# Table of density, effective electron mass, electronic permittivity and effective hole mass for crystals that contain nitrogen

Here 6 crystals that contain nitrogen are listed with density, effective electron mass, electronic permittivity and effective hole mass. These values were calculated in the unnamed plane-wave code with r2SCAN.

| crystal | structure | density (g/cm³) | electron mass (mₑ) | electronic relative permittivity | hole mass (mₑ) |
|---|---|---|---|---|---|
| YSc2AlN4 | R3m | 4.770 | 0.30 | 8.6 | 0.4 |
| LiCSN | R3m | 1.322 | 1.23 | 2.5 | 1.4 |
| ScAl3Ga2N6 | P3m1 | 4.252 | 1.02 | 5.0 | 0.7 |
| Al2BN3 | P6_3mc | 3.292 | 0.49 | 4.5 | 0.8 |
| AlIn2B3N6 | P31m | 5.313 | 0.31 | 5.9 | 0.7 |
| Zn4SiGe3N8 | P1 | 5.519 | 0.24 | 5.1 | 1.2 |

Of the crystals in the table, Zn4SiGe3N8 has the highest density, at 5.519 g/cm³. The lowest density belongs to LiCSN, at 1.322 g/cm³. The table shows a tendency. As the effective electron mass grows, the density mostly falls. The tendency fails for ScAl3Ga2N6 and Al2BN3. The effective electron mass is 1.02 mₑ for ScAl3Ga2N6 and 0.49 mₑ for Al2BN3. The density is 4.252 g/cm³ for ScAl3Ga2N6 and 3.292 g/cm³ for Al2BN3, so that of ScAl3Ga2N6 is higher.